## Calculated band gap and maximum atomic spin moment of crystals of three elements

The table lists the band gap and maximum atomic spin moment of 7 crystals of three elements, as calculated at the PBEsol0 level with VASP 6.6.1. Structural relaxation had been performed with PBE before the calculations reported here. The mean atomic mass was determined from the formula of each crystal, not from the calculations.

| crystal | structure | band gap (eV) | mean atomic mass (u) | max. spin moment of an atom (μB) |
|---|---|---|---|---|
| TiVO4 | P2_1/m | 3.219 | 27.13 | 0.996 |
| RbMnF3 | cubic perovskite | 4.804 | 39.48 | 4.656 |
| CsMnF3 | cubic perovskite | 5.293 | 48.97 | 4.663 |
| RbNiCl3 | P6_3/mmc | 4.681 | 50.10 | 1.637 |
| NaMnF3 | cubic perovskite | 3.374 | 26.98 | 4.647 |
| RbNiI3 | P6_3/mmc | 2.954 | 104.97 | 1.506 |
| KMnF3 | cubic perovskite | 4.494 | 30.21 | 4.651 |

The largest band gap in the table is found for CsMnF3 (5.293 eV), and the smallest for RbNiI3 (2.954 eV). Crystals with a larger band gap tend to have a larger maximum atomic spin moment as well. Not every pair fits. For TiVO4 the band gap is 3.219 eV and the maximum atomic spin moment is 0.996 μB. For RbNiI3 they are 2.954 eV and 1.506 μB. The maximum atomic spin moment of TiVO4 is smaller, although its band gap is larger. In the series NaMnF3 3.374 eV, KMnF3 4.494 eV, RbMnF3 4.804 eV, CsMnF3 5.293 eV, where a single element is replaced by the next element down its group, the band gap rises at each step. The mean band gap is 4.491 eV for the 4 crystals that contain fluorine and 3.618 eV for those that do not.